Using VASP 6.6.1 at the rev-vdW-DF2 level, we calculated the effective electron mass and band gap of 13 crystals that contain oxygen. The values are listed below. Each crystal structure was first relaxed with PBE, and the calculations were then performed on the relaxed structures. The mean atomic mass is not a result of the calculations. It follows directly from the chemical formula.

```
crystal             electron mass (mₑ)  band gap (eV)  mean atomic mass (u)
CaSn2PbO6 (P4/mmm)                 0.2           1.19                 58.07
NaLaSn2O6 (I-42m)                  0.3           1.69                 49.53
TiSnPb2O6 (P4mm)                   0.6           2.06                 67.70
NbAlPb2O6 (I4mm)                   0.6           2.58                 63.03
BaSrZrTiO6 (Pm)                    0.7           2.24                 46.00
GeCO4 (Cc)                         0.8           3.21                 24.77
BaZrAl2O6 (R32)                    0.9           3.05                 37.85
Ba3Nb2ZnO9 (P-3m1)                 0.9           2.85                 53.81
NaLaZr2O6 (I-42m)                  1.3           3.66                 44.03
LaYAl2O6 (R32)                     1.3           4.51                 37.78
NaLaHf2O6 (I-42m)                  1.5           3.90                 61.49
ZrAl2PbO6 (R32)                    2.0           2.25                 44.84
ZrTiO4 (P4/nbm)                    3.1           2.85                 33.85
```

The effective electron mass ranges from 0.2 mₑ for CaSn2PbO6 to 3.1 mₑ for ZrTiO4. As the band gap becomes larger, the effective electron mass mostly becomes larger too, with some exceptions. GeCO4 and ZrAl2PbO6 go against this tendency. The band gap is larger for GeCO4 (3.21 eV) than for ZrAl2PbO6 (2.25 eV), whereas the effective electron mass of GeCO4, 0.8 mₑ, is smaller than that of ZrAl2PbO6, 2.0 mₑ. Of the crystals in the table, 3 contain tin. Their mean effective electron mass is 0.4 mₑ, whereas that of the rest is 1.3 mₑ. BaSrZrTiO6 and ZrAl2PbO6 have nearly the same band gap (2.24 eV and 2.25 eV), but clearly different values of effective electron mass: 0.7 mₑ and 2.0 mₑ.